## Elastic constant C33, volume per atom, shear modulus and maximum zone-centre phonon frequency without LO shift of crystals that contain lithium

Calculated values of the elastic constant C33, volume per atom, shear modulus and maximum zone-centre phonon frequency without LO shift follow for 8 crystals that contain lithium. The method is PET-OMat-S, and the program is UPET.

```
crystal,C33 (GPa),volume per atom (Å³),shear modulus (GPa),"max. phonon at Γ, no LO shift (cm⁻¹)"
Li2AgN (P4/mmm),193.8,16.030,22.6,654
Cs2KLiCl4 (P4mm),11.2,36.530,3.8,329
Li3NbO4 (I-42m),87.6,11.831,33.7,788
LiRu3Si2 (P6/mmm),285.0,15.744,39.4,437
Li2TiCoAs2 (P-4m2),98.8,15.977,28.7,346
LiIn2H6 (P321),39.5,11.992,9.2,1101
LiCrTe2 (P-3m1),92.3,23.319,34.6,247
Li2FeCoP2 (P-4m2),115.6,13.163,51.8,403
```

The maximum zone-centre phonon frequency without LO shift ranges from 247 cm⁻¹ for LiCrTe2 to 1101 cm⁻¹ for LiIn2H6. Crystals with a larger volume per atom mostly have a lower maximum zone-centre phonon frequency without LO shift. An exception: Li2AgN, with a larger volume per atom than Li2FeCoP2 (16.030 Å³ against 13.163 Å³), has a maximum zone-centre phonon frequency without LO shift of 654 cm⁻¹, which is higher than the 403 cm⁻¹ of Li2FeCoP2.

Whether every crystal listed here can be made is not determined by these calculations, and some are known only as calculated structures.